**Calculated maximum shift of a host atom, outward shift of the neighbours and density of states near the Fermi level of point defects in crystals that contain aluminium**

We start with 9 point defects in crystals that contain aluminium. Their maximum shift of a host atom, outward shift of the neighbours and density of states near the Fermi level were calculated with PBEsol in VASP 6.6.1, and the table shows the results.

| crystal | crystal structure | defect | max. shift of a host atom (Å) | mean outward shift of neighbours (Å) | DOS within 0.4 eV of the Fermi level (states/eV per atom) |
|---|---|---|---|---|---|
| Al4Cd | R-3m | Cd vacancy, cell of 34 atoms | 0.09 | -0.07 | 0.379 |
| Al2Ga2PN3 | P3m1 | P vacancy, cell of 31 atoms | 0.34 | -0.15 | 0.115 |
| Al6Pt6W | Cm | Al vacancy (site 2 of 4), cell of 25 atoms | 0.17 | -0.04 | 0.432 |
| TiTaAl3Co3 | P-4m2 | Al-on-Ti antisite, cell of 32 atoms | 0.06 | -0.01 | 0.979 |
| TiAl4Cu | Cmmm | Al-on-Cu antisite, cell of 24 atoms | 0.08 | 0.04 | 0.520 |
| Al4CuRu | R-3m | Cu-on-Ru antisite, cell of 24 atoms | 0.04 | 0.03 | 0.383 |
| Al2RhRu | P4/mmm | Ru vacancy, cell of 31 atoms | 0.02 | -0.01 | 0.383 |
| AlCu | C2/m | Al vacancy (next to 6 Al and 6 Cu), cell of 29 atoms | 0.16 | -0.06 | 0.236 |
| Mg7Al | P-6m2 | Al vacancy, cell of 47 atoms | 0.03 | 0.00 | 0.401 |

The outward shift of the neighbours ranges from -0.15 Å for the P vacancy in Al2Ga2PN3 up to 0.04 Å for the Al-on-Cu antisite in TiAl4Cu. As a rule, though not without exceptions, the crystals whose maximum shift of a host atom is larger have a smaller outward shift of the neighbours. Not every pair follows this pattern. Compare the Al-on-Cu antisite in TiAl4Cu and the Ru vacancy in Al2RhRu: the Al-on-Cu antisite in TiAl4Cu has the larger maximum shift of a host atom, 0.08 Å to 0.02 Å, and still its outward shift of the neighbours, 0.04 Å, is larger than the -0.01 Å of the Ru vacancy in Al2RhRu. The mean outward shift of the neighbours is 0.00 Å for the 3 crystals that contain copper and -0.05 Å for all other crystals in the table.